Listed: 15 crystals that contain rubidium, with their formation energy and volume per atom from PBE+U calculations in VASP.

\begin{tabular}{lrrr}
\hline
crystal & structure & formation energy (eV/atom) & volume per atom (Å³) \\
\hline
Rb2V4O7 & P-31m & -2.29 & 13.77 \\
Cs2Rb4Co2O5 & P4\_2/mnm & -1.38 & 23.74 \\
Rb2Gd2Ti3O10 & I4/mmm & -3.33 & 13.72 \\
Rb2NaCo2F7 & Fmmm & -2.67 & 15.57 \\
Cs2RbCo2F7 & Fmmm & -2.69 & 17.56 \\
Rb3VMn2O8 & P-3m1 & -1.83 & 16.20 \\
Rb2Cr2Ni2O7 & P-31m & -1.66 & 13.09 \\
RbSrMnO3 & Cmce & -2.22 & 17.66 \\
Rb2NaNiF6 & Fm-3m & -2.67 & 15.50 \\
RbNaCrO3 & Cmcm & -1.97 & 15.10 \\
Rb2VTe3O12 & R-3m & -1.83 & 14.81 \\
Rb2TiNi3F12 & R-3m & -2.92 & 15.91 \\
RbCr2F7 & P2/m & -3.06 & 16.94 \\
Rb4Cr2O5 & Cm & -1.75 & 24.47 \\
RbCoSn3O8 & Cm & -1.92 & 13.38 \\
\hline
\end{tabular}

The highest formation energy belongs to Cs2Rb4Co2O5, at -1.38 eV/atom. The lowest belongs to Rb2Gd2Ti3O10, at -3.33 eV/atom. No clear link between volume per atom and formation energy is visible here.